The table lists the mean nearest-neighbour distance, formation energy and band gap of 13 crystals that contain arsenic, calculated with SCAN+rVV10 in VASP.

| crystal | structure | mean nearest-neighbour distance (Å) | formation energy (eV/atom) | band gap (eV) |
|---|---|---|---|---|
| AsS | wurtzite | 2.2760 | 0.368 | 0.00 |
| In2BiAs | P-4m2 | 2.7255 | -0.129 | 0.00 |
| Ga3AsP2 | I-4m2 | 2.3757 | -0.413 | 1.64 |
| AsS | C2/c | 2.2370 | -0.211 | 1.86 |
| Al3AsP2 | I-4m2 | 2.3838 | -0.681 | 1.76 |
| Sr2TiTaNi2As4 | C222 | 2.6281 | -0.833 | 0.00 |
| CdPbAs2 | I-42d | 2.6538 | 0.010 | 0.00 |
| AsS | NiAs type | 2.6718 | 0.242 | 0.00 |
| In3AsP2 | P-4m2 | 2.5642 | -0.304 | 0.62 |
| CdSiAs2 | I-42d | 2.4270 | -0.149 | 1.05 |
| AsS | zinc blende | 2.5401 | 0.495 | 0.00 |
| Al3CuAs2S2 | P-4m2 | 2.3492 | -0.761 | 1.58 |
| In4BiAs3 | P-43m | 2.6772 | -0.202 | 0.00 |

As a rule, though with exceptions, the crystals with a larger band gap have a smaller mean nearest-neighbour distance. The tendency does not hold for In3AsP2 and AsS (wurtzite). The band gap of In3AsP2 is larger, 0.62 eV against 0.00 eV, but its mean nearest-neighbour distance, 2.5642 Å, is larger than that of AsS (wurtzite), 2.2760 Å. Al3AsP2 and Al3CuAs2S2 form a further exception: Al3AsP2 has the larger band gap (1.76 eV against 1.58 eV), yet its mean nearest-neighbour distance is larger than that of Al3CuAs2S2 (2.3838 Å against 2.3492 Å).